We calculated the densities of states near the Fermi level of 9 crystals that contain nitrogen with LAK. The runs were done in VASP. The table below collects the results. The geometries come from an earlier relaxation with r2SCAN. The calculations do not produce the mean atomic mass. We obtain it from the formula of each crystal.

```
crystal,DOS within 0.2 eV of the Fermi level (states/eV per atom),mean atomic mass (u)
ZrV2N3 (P-3m1),0.71,39.2
TiNbN2 (I4_1/amd),0.45,42.2
ZrNb2N3 (P-3m1),0.41,53.2
ZrRu2N3 (P-3m1),0.60,55.9
Zr3WN4 (P-6m2),0.32,64.2
HfRuN2 (P-3m1),0.41,76.9
Hf2NbCN2 (Imm2),0.28,81.7
ZrHf4N5 (I4/mmm),0.29,87.5
Ta5NbN3 (Cm),0.32,115.5
```

At 0.71 states/eV per atom, ZrV2N3 shows the highest density of states near the Fermi level of the set. Hf2NbCN2 shows the lowest, with 0.28 states/eV per atom. Crystals with a higher density of states near the Fermi level tend to have a lower mean atomic mass. The trend is not strict. An exception appears for Ta5NbN3 and Hf2NbCN2. Their densities of states near the Fermi level are 0.32 states/eV per atom and 0.28 states/eV per atom, so the density of states near the Fermi level of Ta5NbN3 is higher. Their mean atomic masses are 115.5 u and 81.7 u, so the mean atomic mass of Ta5NbN3 is higher. For the 3 crystals that contain hafnium, the density of states near the Fermi level averages 0.33 states/eV per atom. For the others, it averages 0.47 states/eV per atom.